**Ionisation energy and mean nearest-neighbour distance of films that contain zirconium**

The table below lists the ionisation energy and mean nearest-neighbour distance of 10 films that contain zirconium, all calculated with PBEsol in Quantum ESPRESSO.

| crystal | crystal structure | film | ionisation energy (eV) | mean nearest-neighbour distance (Å) |
|---|---|---|---|---|
| ZrSiO4(110) | I4_1/amd | 4.7 Å | 7.80 | 1.7285 |
| ZrSi3O8(100) | Cmmm | 9.1 Å | 6.85 | 1.7717 |
| ZrZnO3(11-20) | R3c | 7.9 Å | 6.50 | 1.9681 |
| ZrBN2Cl(100) | I-4m2 | 7.8 Å | 6.42 | 1.7314 |
| Zr4HfO10(101) | I4/m | 8.5 Å | 6.37 | 2.0275 |
| BaSrZrTiO6(100) | I-4 | 8.6 Å | 5.98 | 2.0566 |
| ZrHfO4(100) | Pmmn | 7.1 Å | 5.84 | 2.0081 |
| ZrCdN2(10-10) | R-3m | 3.8 Å | 4.53 | 2.1417 |
| ZrHfC2(10-10) | R-3m | 3.8 Å | 3.63 | 2.1608 |
| CaZrNi2Sb2(11-20) | R3m | 4.3 Å | 3.56 | 2.4818 |

The ionisation energy is highest for ZrSiO4(110), at 7.80 eV, and lowest for CaZrNi2Sb2(11-20), at 3.56 eV. On the whole, a larger mean nearest-neighbour distance goes along with a lower ionisation energy in this set. This does not hold for ZrSi3O8(100) and ZrBN2Cl(100): the mean nearest-neighbour distance of ZrSi3O8(100) is larger (1.7717 Å compared with 1.7314 Å), but its ionisation energy is higher, 6.85 eV against 6.42 eV. Averaged over the 6 entries that contain oxygen, the ionisation energy is 6.56 eV, while the remaining crystals average 4.54 eV.